### Minimum direct gap, ionisation energy and electron affinity across films that contain tin

The following table gathers the minimum direct gap, ionisation energy and electron affinity of 11 films that contain tin. All values come from calculations with PBEsol, carried out in GPAW. The crystal structures used here had been relaxed beforehand with r2SCAN.

```
crystal            crystal structure              film  minimum direct gap (eV)  ionisation energy (eV)  electron affinity (eV)
NaSnP(11-20)                  P6_3mc             9.8 Å                    0.276                     3.8                     3.6
SnSiO4(100)                  P-42_1m             9.1 Å                    1.874                     7.2                     5.3
Cd2Sn3O8(100)                   C2/m            10.6 Å                    1.664                     6.3                     4.7
GeSnSeS(11-20)                   R3m             6.0 Å                    1.280                     4.9                     4.0
Sn3TeSe2(100)                   Immm             8.7 Å                    0.491                     4.3                     3.8
HfSnO4(110)                   I4_1md             9.6 Å                    2.313                     7.9                     5.6
SnS2(001)                      Fd-3m             7.8 Å                    0.953                     5.8                     4.9
Si3Ge2SnC2(11-20)               P3m1             3.6 Å                    1.021                     5.0                     4.0
Si3Sn(010)                      Fmm2   4.8 Å, H-capped                    1.862                     5.0                     3.9
Si2Sn(100)                     I-4m2   4.1 Å, H-capped                    1.386                     4.7                     3.3
Si5Sn(010)                      Imm2  17.8 Å, H-capped                    0.507                     4.1                     3.6
```

The ionisation energy ranges from 3.8 eV for NaSnP(11-20) up to 7.9 eV for HfSnO4(110). The table suggests that the ionisation energy generally follows the electron affinity: crystals whose electron affinity is larger mostly have an ionisation energy that is higher too. NaSnP(11-20) is one case that doesn't fit. Its electron affinity of 3.6 eV is larger than the 3.3 eV of Si2Sn(100). Its ionisation energy of 3.8 eV is lower than the 4.7 eV of Si2Sn(100). For the 3 crystals that contain oxygen, the mean ionisation energy is 7.1 eV, and for all the others it is 4.7 eV.